## Band gaps across crystals of space group C222_1 that contain oxygen

Here we have 7 crystals of space group C222_1 that contain oxygen, and the table gives their band gaps as we calculate them with r2SCAN+rVV10 in VASP. We don't relax the structures in these runs. That step uses PBEsol, a different method, and happens first. The formula alone fixes the mean atomic mass, so that column needs no calculation.

```
crystal  band gap (eV)  mean atomic mass (u)
TaAl3O7           3.39                  34.0
Sc3TaO7           3.88                  38.9
Lu3TaO7           3.74                  74.4
SiO2              6.09                  20.0
La3TaO7           4.05                  64.5
Y3TaO7            4.00                  50.9
SnSiO4            3.57                  35.1
```

Of all these crystals, TaAl3O7 shows the smallest band gap at 3.39 eV, while SiO2 reaches 6.09 eV, the largest band gap here. We find no clear link between mean atomic mass and band gap across this table. The band gap increases all the way along this series, where only one element moves down its group: Sc3TaO7 3.88 eV, Y3TaO7 4.00 eV, La3TaO7 4.05 eV.